## Calculated formation energy and elastic constant C44: crystals that contain lithium

Here you find 10 crystals that contain lithium. For each of them, the formation energy and elastic constant C44 were calculated with PET-OMat-S in UPET, and the table shows the results.

\begin{tabular}{lrr}
\hline
crystal & formation energy (eV/atom) & C44 (GPa) \\
\hline
LiAl2HgPd4 (R-3m) & -0.634 & 38.62 \\
RbLi4La (P6/mmm) & 0.216 & 4.51 \\
Li4Pt (Im-3m) & -0.218 & 13.51 \\
Li3GaIn (R3m) & -0.315 & 23.42 \\
Li4InAgSi2 (R-3m) & -0.142 & 12.09 \\
Li2InPd (F-43m) & -0.499 & 33.90 \\
LiGa2Ir (Heusler) & -0.502 & 79.50 \\
Li6LaSc (R-3m) & 0.212 & 1.84 \\
LiVSe2 (R-3m) & -0.884 & 28.71 \\
LiAu (CsCl type) & -0.549 & 37.46 \\
\hline
\end{tabular}

As a tendency, a crystal with a higher elastic constant C44 has a lower formation energy. One exception is LiGa2Ir, whose elastic constant C44 of 79.50 GPa is higher than the 28.71 GPa of LiVSe2, whilst its formation energy, -0.502 eV/atom, is higher than -0.884 eV/atom. Of all crystals in the table, LiGa2Ir has the highest elastic constant C44 (79.50 GPa), and Li6LaSc has the lowest elastic constant C44 (1.84 GPa).